Each of the 13 point defects in crystals that contain aluminium below appears with its defect formation energy, outward shift of the neighbours and maximum shift of a host atom, computed with MACE-MPA-0 in MACE 0.3.16.

| crystal | crystal structure | defect | defect formation energy (eV) | mean outward shift of neighbours (Å) | max. shift of a host atom (Å) |
|---|---|---|---|---|---|
| ScAlIn2O6 | R3 | Sc-on-In antisite (site 1 of 2), cell of 40 atoms | -4.9 | -0.05 | 0.06 |
| Al3Ga2Sb5 | Cm | Al-on-Ga antisite (site 2 of 2), cell of 30 atoms | 0.0 | 0.00 | 0.01 |
| Al2AsP | P3m1 | As-on-P antisite, +1.2% biaxial strain in the (0001) plane, cell of 36 atoms | 0.2 | 0.07 | 0.08 |
| AlIn2N3 | Cm | N vacancy (site 4 of 6), cell of 23 atoms | 0.7 | -0.14 | 0.21 |
| MnAl2Ni | P4/mmm | Mn-on-Ni antisite, cell of 32 atoms | 0.9 | 0.03 | 0.03 |
| AlNi | CsCl type | Al vacancy, cell of 31 atoms | 1.1 | 0.01 | 0.05 |
| TiAlCu6 | Pmm2 | Cu vacancy (site 1 of 4), cell of 31 atoms | 1.1 | -0.03 | 0.13 |
| Al3In4Sb7 | Cm | Al vacancy (site 1 of 3), cell of 41 atoms | 1.3 | -0.22 | 0.26 |
| AlGaPN | R3m | Al-on-P antisite, cell of 28 atoms | 1.8 | -0.30 | 0.76 |
| Al2CdSe4 | spinel | Cd vacancy, cell of 27 atoms | 1.9 | -0.10 | 0.10 |
| AlInAs2 | R3m | Al-on-As antisite (next to 3 Al and 1 In), cell of 28 atoms | 2.0 | 0.03 | 0.09 |
| AlGaSbAs | Pm | Sb vacancy (site 2 of 2), cell of 31 atoms | 2.1 | -0.36 | 0.90 |
| Al2GaP3 | P3m1 | Al-on-P antisite (next to 4 Al), cell of 24 atoms | 3.1 | 0.12 | 0.12 |

- Across the table, maximum shift of a host atom and outward shift of the neighbours tend to move in opposite directions: where the maximum shift of a host atom is larger, the outward shift of the neighbours is mostly smaller.
- For the Al-on-P antisite in Al2GaP3 and the Al-on-Ga antisite in Al3Ga2Sb5, the tendency is reversed. Although the Al-on-P antisite in Al2GaP3 has the larger maximum shift of a host atom (0.12 Å against 0.01 Å), its outward shift of the neighbours of 0.12 Å is larger than that of the Al-on-Ga antisite in Al3Ga2Sb5, 0.00 Å.
- A mean maximum shift of a host atom of 0.45 Å holds for the 4 crystals that contain gallium, against 0.11 Å for all others.